Below are 8 crystals that contain tin with their effective hole mass and mean nearest-neighbour distance. I computed every value in the unnamed code at the PBE level.

| crystal | hole mass (mₑ) | mean nearest-neighbour distance (Å) |
|---|---|---|
| Ge4Sn2TeSeS4 (Amm2) | 0.2 | 2.601 |
| SiSn3C4 (Amm2) | 0.3 | 2.042 |
| ZrHf2SnSe8 (I-42m) | 0.4 | 2.649 |
| TiPtSn (half-Heusler) | 0.7 | 2.698 |
| CaHf2SnO6 (Amm2) | 1.8 | 2.071 |
| ZrHf2Si4SnO16 (Immm) | 1.8 | 1.858 |
| Zr2GeSnO8 (I-42m) | 2.2 | 1.964 |
| SiGe2SnO8 (P1) | 3.8 | 1.729 |

Of all the crystals here, TiPtSn has the largest mean nearest-neighbour distance (2.698 Å) and SiGe2SnO8 the smallest mean nearest-neighbour distance (1.729 Å). The effective hole mass and the mean nearest-neighbour distance tend to run against each other: where the effective hole mass is larger, the mean nearest-neighbour distance is mostly smaller. TiPtSn has a larger effective hole mass than Ge4Sn2TeSeS4 (0.7 mₑ against 0.2 mₑ), yet its mean nearest-neighbour distance is larger (2.698 Å against 2.601 Å).